Table of electron affinity and minimum direct gap for films with (010) faces

The following table gives calculated values of electron affinity and minimum direct gap for 9 films with (010) faces. All calculations used HSE06 and were run in VASP. Structural relaxation was carried out separately, with PBEsol, prior to these calculations.

| crystal | crystal structure | film | electron affinity (eV) | minimum direct gap (eV) |
|---|---|---|---|---|
| In3Sb2As(010) | Imm2 | 13.5 Å | 3.94 | 1.0 |
| TiO2(010) | Pnma | 5.6 Å | 3.84 | 5.1 |
| Zn3Hg2SeS4(010) | Imm2 | 7.9 Å | 3.94 | 1.9 |
| ZrTiO4(010) | Pc | 14.9 Å | 3.50 | 4.7 |
| SnSiO4(010) | P2_1/c | 6.8 Å | 5.35 | 3.8 |
| SrCaH4(010) | – | 14 Å, H at the surface | 1.00 | 3.5 |
| Bi2Sb2Te3S3(010) | Cm | 4.1 Å | 3.33 | 2.2 |
| ZrInAgTe3(010) | P2_1/m | 4.1 Å | 4.08 | 1.7 |
| Cd2BiAs(010) | – | 8 Å, Bi at the surface | 3.60 | 0.8 |

Plotting the minimum direct gap against the electron affinity for these entries gives no recognizable trend. The largest minimum direct gap in the table belongs to TiO2(010), with 5.1 eV. The smallest belongs to Cd2BiAs(010), with 0.8 eV. The 3 crystals that contain oxygen have a mean minimum direct gap of 4.5 eV. The others have a mean of 1.9 eV.